### Crystals that contain zinc: computed effective hole mass and effective electron mass

In the following table, 6 crystals that contain zinc are compared by their effective hole mass and effective electron mass, each value calculated with LDA in CP2K. The crystal structures had been relaxed beforehand with HSE06.

| crystal | hole mass (mₑ) | electron mass (mₑ) |
|---|---|---|
| ZnSe (zinc blende) | 0.19 | 0.075 |
| Zn2HgS3 (P1) | 0.53 | 0.186 |
| ZnS (zinc blende) | 0.33 | 0.148 |
| Zn2GaNO2 (Cmc2_1) | 0.45 | 0.149 |
| Mg3ZnC4N8 (R-3m) | 0.88 | 0.617 |
| MgZn3C4N8 (R-3m) | 0.68 | 0.610 |

In this table, effective hole mass and effective electron mass put the crystals in exactly the same order. Taken on their own, the 3 crystals that contain nitrogen give a mean effective electron mass of 0.459 mₑ, against 0.136 mₑ for the rest. Mg3ZnC4N8 has the largest effective electron mass in the table, 0.617 mₑ, and ZnSe the smallest effective electron mass, 0.075 mₑ.